For 7 crystals that contain sulfur, the elastic constant C33, Debye temperature and shear modulus given below were obtained from PET-OMat-S calculations performed with UPET.

```
crystal	structure	C33 (GPa)	elastic Debye temperature (K)	shear modulus (GPa)
Cd8TeSe4S3	R3m	73.61	185.10	14.82
Mg5TeSe2S2	I-4m2	52.68	256.97	15.45
ZnHg3Se3S	R3m	79.02	171.07	16.80
CdPb3Se2S2	R-3m	77.39	168.93	16.87
ZnCd3SeS3	P3m1	92.91	227.41	18.84
Mg2ZnCdS4	P3m1	96.51	298.61	20.63
MgHgS2	P4/mmm	107.81	281.57	31.68
```

There is a tendency for the shear modulus to increase along with the elastic constant C33: crystals with a higher elastic constant C33 mostly have a higher shear modulus. Not all crystals follow this pattern. The elastic constant C33 is higher for Cd8TeSe4S3 (73.61 GPa) than for Mg5TeSe2S2 (52.68 GPa), whereas the shear modulus of Cd8TeSe4S3 (14.82 GPa) is lower than that of Mg5TeSe2S2 (15.45 GPa).